For 11 crystals that contain antimony, the table gives band gaps as calculated with PBEsol in GPAW 26.7.0. Relaxation of the structures was done separately, with rev-vdW-DF2. Unlike the other columns, the mean atomic mass comes from the formula alone.

```
crystal               mean atomic mass (u)  band gap (eV)
CoSbSO2 (Pmm2)                        49.0          0.000
ScGe2SbS5 (P3m1)                      52.5          0.725
GeBiSbS4 (Cm)                         75.9          0.223
In3GeSbSe7 (P3m1)                     91.0          0.000
GeBiSbSe4 (Cm)                       102.8          0.297
Ge2SbPTe5 (P3m1)                     104.0          0.000
Ge2SbAsTe5 (P3m1)                    108.9          0.148
InGe2SbTe5 (P3m1)                    113.3          0.000
GeBiSbTe4 (Cm)                       130.5          0.251
GeSnBi2Sb2Te8 (C2/m)                 133.8          0.172
GeBi2Sb2Te7 (P-3m1)                  135.6          0.268
```

Sorting by mean atomic mass leaves the band gap without any clear pattern. The series GeBiSbS4 0.223 eV, GeBiSbSe4 0.297 eV, GeBiSbTe4 0.251 eV replaces one element by the next in its group, yet the band gap follows no single direction. For GeBiSbSe4, mean atomic mass 102.8 u and band gap 0.297 eV, for Ge2SbPTe5, 104.0 u and 0.000 eV: close in mean atomic mass, clearly apart in band gap.